Results for films with (100) faces: mean nearest-neighbour distance and surface energy

We calculate mean nearest-neighbour distance and surface energy for 13 films with (100) faces with PET-OMAD-S+D3(BJ), running UPET, and list the results below.

| crystal | crystal structure | film | mean nearest-neighbour distance (Å) | surface energy (J/m²) |
|---|---|---|---|---|
| GaIn2AsP2(100) | Imm2 | 8.2 Å | 2.446 | 0.91 |
| Al3In2As5(100) | Imm2 | 6.2 Å | 2.476 | 0.95 |
| Al5AsP4(100) | I-4 | 4.4 Å | 2.307 | 1.47 |
| Sr2Ca2SiGe(100) | Pmn2_1 | 7.4 Å | 2.927 | 1.02 |
| Mg3Zn2HgO6(100) | C2 | 9.8 Å | 1.942 | 1.45 |
| GaAlSb2(100) | P-4m2 | 6.5 Å | 2.633 | 0.82 |
| Ru2SiGe(100) | P2_1 | 9.5 Å | 2.428 | 2.85 |
| HfO2(100) | P4_2/nmc | 8.9 Å | 2.040 | 2.09 |
| In3SbAsP(100) | Imm2 | 8.9 Å | 2.603 | 0.74 |
| ZnCdHgTe3(100) | Imm2 | 9.0 Å | 2.671 | 0.46 |
| AlInP2(100) | Pmn2_1 | 8.0 Å | 2.373 | 1.01 |
| AlB2N3(100) | Imm2 | 4.1 Å | 1.543 | 2.56 |
| Sr2HfTiO6(100) | I4/m | 11.2 Å | 2.031 | 1.60 |

We see a general tendency for a larger mean nearest-neighbour distance to go with a lower surface energy. Ru2SiGe(100) and Mg3Zn2HgO6(100) do not fit the tendency. With the larger mean nearest-neighbour distance (2.428 Å against 1.942 Å), Ru2SiGe(100) still has the higher surface energy (2.85 J/m² against 1.45 J/m²). A close match in mean nearest-neighbour distance (2.476 Å for Al3In2As5(100), 2.428 Å for Ru2SiGe(100)) goes with a clear difference in surface energy (0.95 J/m² against 2.85 J/m²). Sr2Ca2SiGe(100) has the largest mean nearest-neighbour distance in the table, at 2.927 Å, and AlB2N3(100) the smallest, at 1.543 Å.